Table of point defects in crystals that contain aluminium with their maximum gap near the Fermi level, maximum shift of a host atom and outward shift of the neighbours

The table lists the maximum gap near the Fermi level, maximum shift of a host atom and outward shift of the neighbours of 10 point defects in crystals that contain aluminium, calculated with PBE in VASP.

| crystal | crystal structure | defect | max. gap near the Fermi level (eV) | max. shift of a host atom (Å) | mean outward shift of neighbours (Å) |
|---|---|---|---|---|---|
| Al6PN5 | Cm | Al vacancy (site 2 of 6), cell of 35 atoms | 1.143 | 0.6 | 0.20 |
| AlN | wurtzite | Al vacancy, cell of 35 atoms | 3.105 | 0.2 | 0.20 |
| Al2GaIn2P5 | Cm | In-on-Al antisite (site 1 of 2), cell of 30 atoms | 1.417 | 0.1 | 0.15 |
| AlGa2InO6 | R3 | Ga-on-Al antisite, cell of 40 atoms | 2.332 | 0.1 | 0.06 |
| AlGaIn2N4 | Cm | N vacancy (site 6 of 8), cell of 31 atoms | 1.273 | 0.4 | 0.06 |
| Al5Ga3As8 | P3m1 | Ga-on-Al antisite (site 5 of 5), cell of 48 atoms | 0.805 | 0.0 | 0.01 |
| Al2Ga3InN6 | Cm | N vacancy (next to 1 Al, 1 Ga and 2 In), cell of 35 atoms | 2.191 | 0.2 | -0.07 |
| InAlN2 | Pmn2_1 | Al-on-In antisite, cell of 32 atoms | 1.168 | 0.2 | -0.21 |
| AlGaIn2O6 | Cm | Al-on-In antisite (4-fold site), cell of 30 atoms | 1.696 | 0.4 | -0.25 |
| Al4PN3 | Pm | N-on-P antisite, +1.5% biaxial strain in the (001) plane, cell of 32 atoms | 1.241 | 0.4 | -0.31 |

We find no clear pattern between the outward shift of the neighbours and the maximum gap near the Fermi level in these crystals.